## Electron affinity and minimum direct gap of films with (010) faces: calculated values

Below are calculated values of electron affinity and minimum direct gap for 6 films with (010) faces. All calculations used revPBE in Quantum ESPRESSO. The crystal structures were relaxed beforehand with a different method, PBEsol.

| crystal | crystal structure | film | electron affinity (eV) | minimum direct gap (eV) |
|---|---|---|---|---|
| AlHO2(010) | Pnma | 7.1 Å | 2.33 | 4.04 |
| ZrTiPb2O6(010) | Amm2 | 16.0 Å | 2.76 | 2.57 |
| Ta2O5(010) | Pmmn | 19.5 Å | 4.42 | 2.04 |
| GeSnS2(010) | Cm | 7.8 Å | 3.59 | 1.03 |
| BiSb3Te4Se2(010) | Cm | 8.4 Å | 3.96 | 0.84 |
| ZnCdO2(010) | Pmc2_1 | 18.0 Å | 4.99 | 0.38 |

AlHO2(010) has the largest minimum direct gap in the table, 4.04 eV, and ZnCdO2(010) the smallest, 0.38 eV. Crystals with a larger electron affinity mostly have a smaller minimum direct gap. Ta2O5(010) departs from the tendency relative to GeSnS2(010): a larger electron affinity (4.42 eV against 3.59 eV) with a larger minimum direct gap (2.04 eV against 1.03 eV).